### Densities for a set of crystals of two elements

We consider here 11 crystals of two elements, whose densities were computed with PBE in VASP and are listed in the table that follows. The column giving the mean atomic mass is derived from the formula, not from the calculations.

| crystal | density (g/cm³) | mean atomic mass (u) |
|---|---|---|
| MgSe (zinc blende) | 3.19 | 51.64 |
| GaN (P4_12_12) | 5.95 | 41.87 |
| TbW (rock salt) | 11.57 | 171.38 |
| Ta3F2 (R-3c) | 12.57 | 116.17 |
| Be4Se (Cmmm) | 3.02 | 23.00 |
| BeSi (Amm2) | 2.76 | 18.55 |
| PbS (I4/mmm) | 7.33 | 119.63 |
| SbS5 (P6/mmm) | 3.90 | 47.01 |
| MgH2 (cubic Laves) | 1.67 | 8.77 |
| BaS (Ama2) | 4.18 | 84.70 |
| ZnSe7 (Pm-3m) | 5.87 | 77.27 |

There is a general tendency for the density to be higher in those crystals whose mean atomic mass is higher. The tendency does not hold for MgSe and GaN. Although the mean atomic mass of MgSe is higher (51.64 u as against 41.87 u), its density of 3.19 g/cm³ is lower than the 5.95 g/cm³ of GaN. The lower density of MgSe comes about despite its heavier atoms, because they take up more space, 26.90 Å³ per atom compared with 11.69 Å³ for GaN. The density ranges from 1.67 g/cm³ for MgH2 to 12.57 g/cm³ for Ta3F2.